Values of formation energy and volume per atom were computed with PBEsol+D3(BJ) in VASP for 11 crystals that contain germanium. They are listed below. Values of the mean atomic mass follow from the composition and were not obtained from the calculations.

| crystal | structure | formation energy (eV/atom) | volume per atom (Å³) | mean atomic mass (u) |
|---|---|---|---|---|
| SiGe2Pb3 | P3m1 | 0.42 | 30.391 | 132.5 |
| Ge7Pb | Pmm2 | 0.13 | 24.450 | 89.5 |
| SiGe8Sn | Cm | 0.03 | 23.205 | 72.8 |
| SiGe7 | Pmm2 | 0.01 | 22.094 | 67.1 |
| MgGeAsP | I2_12_12_1 | -0.22 | 22.658 | 50.7 |
| ZnIn2GeO6 | P-6m2 | -1.56 | 11.831 | 46.4 |
| Mg2Ge | antifluorite | -0.30 | 20.724 | 40.4 |
| MgGeP2 | I-42d | -0.25 | 21.462 | 39.7 |
| SiGeSn2O8 | Immm | -2.05 | 10.301 | 38.8 |
| GeO2 | R32 | -1.56 | 19.004 | 34.9 |
| Mg3ZnGe2O8 | R-3m | -2.28 | 10.081 | 29.4 |

A higher formation energy usually goes together with a larger volume per atom in this table. This does not hold for SiGe7 and MgGeAsP: SiGe7 has the higher formation energy of the two, 0.01 eV/atom compared with -0.22 eV/atom, while its volume per atom of 22.094 Å³ is smaller than the 22.658 Å³ of MgGeAsP. Of all crystals in the table, SiGe2Pb3 has the largest volume per atom, at 30.391 Å³. Mg3ZnGe2O8 has the smallest, at 10.081 Å³.